Crystals of space group Pm: band gap, effective hole mass, effective electron mass and mean nearest-neighbour distance

The following table holds calculated band gap, effective hole mass, effective electron mass and mean nearest-neighbour distance for 10 crystals of space group Pm. The unnamed code was used with PBE for all of them.

\begin{tabular}{lrrrr}
\hline
crystal & band gap (eV) & hole mass (mₑ) & electron mass (mₑ) & mean nearest-neighbour distance (Å) \\
\hline
HfSi4GeN8 & 2.685 & 1.2 & 0.51 & 1.771 \\
Si7SnC8 & 1.509 & 0.7 & 0.36 & 1.904 \\
Mg3Zn4CdO8 & 1.236 & 0.7 & 0.22 & 2.002 \\
MgZn7O8 & 0.982 & 0.5 & 0.17 & 1.995 \\
KNaH2S2 & 2.867 & 1.0 & 0.39 & 1.861 \\
SiGe2SnO8 & 1.438 & 1.4 & 0.24 & 1.882 \\
Zn3CdO4 & 0.341 & 0.2 & 0.08 & 2.016 \\
Mg3CdO4 & 1.760 & 1.2 & 0.30 & 2.011 \\
Si2GeSnO8 & 2.017 & 1.5 & 0.31 & 1.850 \\
Al3SbAs2 & 0.898 & 0.2 & 0.12 & 2.511 \\
\hline
\end{tabular}

No crystal in the table has a band gap above that of KNaH2S2, which is 2.867 eV. No crystal has one below that of Zn3CdO4, which is 0.341 eV. As a rule, a larger band gap goes with a larger effective electron mass in this table. An exception is KNaH2S2. Its band gap of 2.867 eV is larger than the 2.685 eV of HfSi4GeN8. Its effective electron mass of 0.39 mₑ is smaller than the 0.51 mₑ of HfSi4GeN8. Take the 3 crystals that contain zinc. Their band gaps average 0.853 eV. The remaining crystals average 1.882 eV.